# Maximum gap near the Fermi level, substitution energy and distance to the site's neighbours for a set of point defects in crystals that contain silicon

This table contains 19 point defects in crystals that contain silicon together with their maximum gap near the Fermi level, substitution energy and distance to the site's neighbours, each calculated with PBEsol as implemented in the unnamed plane-wave code.

| crystal | crystal structure | defect | max. gap near the Fermi level (eV) | substitution energy (eV) | mean distance to neighbours (Å) |
|---|---|---|---|---|---|
| Si2N2O | Cmc2_1 | In-doped, cell of 40 atoms | 4.3 | 6.11 | 2.04 |
| Si3Ge3N8 | P-6 | Sb-doped, cell of 28 atoms | 1.4 | 6.26 | 2.04 |
| CdSiN2 | Pna2_1 | C-doped, cell of 32 atoms | 1.1 | 3.56 | 1.84 |
| Si3GeO8 | C2 | B-doped, cell of 48 atoms | 4.4 | 4.07 | 1.46 |
| Zn4SiSnO8 | F-43m | N-doped, cell of 56 atoms | 0.9 | 4.47 | 1.78 |
| SiO2 | P4_2/mnm | Se-doped, cell of 24 atoms | 3.1 | 8.54 | 1.96 |
| Si3CO8 | C2 | In-doped, cell of 48 atoms | 4.6 | 6.48 | 2.05 |
| Mg2SiO4 | P-3m1 | Cl-doped, cell of 42 atoms | 3.2 | 5.36 | 2.34 |
| Si3N4 | I-43d | Ce-doped, cell of 56 atoms | 1.5 | 1.90 | 2.15 |
| SrSiO3 | cubic perovskite | Sn-doped, cell of 40 atoms | 2.5 | 3.46 | 2.00 |
| MgSiP2 | I-42d | Ag-doped, cell of 40 atoms | 0.8 | 1.87 | 2.48 |
| Si3Ge4Sn | I2_12_12_1 | B-doped, cell of 32 atoms | 0.2 | 0.84 | 2.12 |
| SiC | P3m1 | Ge-doped, cell of 70 atoms | 1.3 | 4.07 | 2.18 |
| ZnCdSi2As4 | I-4 | Ag-doped, cell of 40 atoms | 0.7 | 0.98 | 2.51 |
| HfSiO4 | P2_1 | B-doped, cell of 24 atoms | 4.1 | 4.28 | 1.46 |
| Si3SnO8 | Immm | In-doped, cell of 48 atoms | 3.6 | 2.41 | 2.05 |
| CdSiP2 | I-42d | V-doped, cell of 40 atoms | 0.5 | 0.98 | 2.39 |
| SiGe | Cm | Sb-doped, −1% biaxial strain in the (10-10) plane, cell of 54 atoms | 0.2 | 0.91 | 2.57 |
| Ba2SiO4 | Pnma | Sn-doped, cell of 28 atoms | 3.5 | 5.69 | 1.95 |

The 10 crystals that contain oxygen have a mean maximum gap near the Fermi level of 3.4 eV, compared with 0.9 eV for the others. In general, the maximum gap near the Fermi level is larger where the substitution energy is higher. Compared with B-doped Si3GeO8, Sb-doped Si3Ge3N8 has a higher substitution energy (6.26 eV against 4.07 eV) and nevertheless a smaller maximum gap near the Fermi level (1.4 eV against 4.4 eV).